This page gives calculated elastic constant C13 and volume per atom for 18 crystals of four elements. The calculations were done in VASP 6.6.1 at the PBEsol level.

| crystal | C13 (GPa) | volume per atom (Å³) |
|---|---|---|
| ScAl2GaO6 (R3) | 121.3 | 9.478 |
| Ta2NbCN2 (P-6m2) | 138.5 | 10.846 |
| Zr2Hf2CN3 (P-3m1) | 119.3 | 11.805 |
| Sr2AlBiO6 (P4/mmm) | 72.3 | 12.922 |
| Al4CoPtRu2 (P4/mmm) | 140.6 | 12.967 |
| YGaIn2O6 (P-6m2) | 102.1 | 13.092 |
| CaCoNiGe2 (I-4m2) | 78.9 | 15.893 |
| GaCu2BS4 (I-42m) | 84.8 | 15.928 |
| CuAgBi2O4 (P-6m2) | 93.5 | 17.627 |
| InB2SbP2 (P3m1) | 54.3 | 17.938 |
| Al2InP2N (P3m1) | 54.1 | 18.459 |
| NaIn2TlC2 (P-6m2) | 17.9 | 19.761 |
| AlBBiAs (R3m) | 31.3 | 21.820 |
| In2CuSbS2 (I-4m2) | 50.2 | 24.939 |
| Al4GaSb3P2 (R3m) | 33.9 | 25.410 |
| SnPb2Se2S (I4mm) | 12.7 | 26.803 |
| Rb2Mg2SbP (P4mm) | 13.4 | 29.694 |
| AlCd2AuTe4 (I-42m) | 41.5 | 31.783 |

Al4CoPtRu2 comes out with the highest elastic constant C13, at 140.6 GPa, while SnPb2Se2S has the lowest elastic constant C13, at 12.7 GPa. On the whole, the elastic constant C13 and the volume per atom move in opposite directions: a higher elastic constant C13 tends to come with a smaller volume per atom.

The trend breaks for CuAgBi2O4 and Sr2AlBiO6. CuAgBi2O4 has an elastic constant C13 of 93.5 GPa and Sr2AlBiO6 one of 72.3 GPa, yet the volume per atom is 17.627 Å³ for CuAgBi2O4 and 12.922 Å³ for Sr2AlBiO6, so larger for CuAgBi2O4. Likewise, AlCd2AuTe4 has the higher elastic constant C13 when set against NaIn2TlC2 (41.5 GPa and 17.9 GPa), yet its volume per atom is larger, with 31.783 Å³ for AlCd2AuTe4 and 19.761 Å³ for NaIn2TlC2. The 4 crystals that contain antimony have a mean elastic constant C13 of 38.0 GPa, the others one of 79.2 GPa.